Each of the 8 crystals with the half-Heusler structure that contain germanium in the table has its band gap, density and lattice parameter a from a calculation with vdW-DF-cx, run in SIESTA.

| crystal | band gap (eV) | density (g/cm³) | a (Å) |
|---|---|---|---|
| HfNiGe | 0.629 | 10.43 | 5.8214 |
| CoSiGe | 0.000 | 6.34 | 5.5097 |
| NbRhGe | 0.641 | 8.49 | 5.9440 |
| CaMgGe | 0.907 | 2.95 | 6.7589 |
| LiGaGe | 0.000 | 4.51 | 6.0347 |
| LiInGe | 0.000 | 5.01 | 6.3649 |
| LiTlGe | 0.000 | 6.84 | 6.5083 |
| SrMgGe | 0.864 | 3.56 | 7.0107 |

Crystals with a larger lattice parameter a mostly have a lower density. NbRhGe and CoSiGe go against the tendency. With 5.9440 Å against 5.5097 Å, the lattice parameter a of NbRhGe is larger, while its density, 8.49 g/cm³, is higher than that of CoSiGe, 6.34 g/cm³. The series LiGaGe 4.51 g/cm³, LiInGe 5.01 g/cm³, LiTlGe 6.84 g/cm³ replaces one element by the next one down its group. The density increases at every step.